**Computed maximum atomic spin moments for crystals that contain tungsten**

We calculate maximum atomic spin moments for 16 crystals that contain tungsten with WC, running FLEUR, and list the results below. We take structures that were relaxed beforehand with PBE, not with the method of these calculations. The column of mean atomic mass comes from the chemical formula alone. The calculations say nothing about whether all these crystals can be made. Some exist only on paper.

```
crystal,max. spin moment of an atom (μB),mean atomic mass (u)
NbCo6W (P-6m2),0.000,79
TaCo6W (P-6m2),0.000,90
Ni2WSb (Heusler),0.002,106
TiW3CN3 (P3m1),0.224,82
AlFe2W (Heusler),0.525,81
Mn2AlW (Heusler),0.554,80
Co6RuW (P-6m2),0.683,80
CoW2Si (F-43m),0.816,114
Ta4Co2WMo (P4/mmm),1.067,140
GaCoW2 (Heusler),1.097,124
Ti2VWO8 (Pmmm),1.157,38
Hf3Fe8W (P3m1),1.629,97
MnFeW2 (P4/mmm),1.761,120
Fe5W3 (Im-3m),2.412,104
FeNiPtW (P4mm),2.847,123
MnCo2WP2 (Pmn2_1),2.852,70
```

The maximum atomic spin moment does not follow the mean atomic mass in any clear way here. Mean maximum atomic spin moment: 1.835 μB for the 5 crystals that contain iron, 0.768 μB for all others.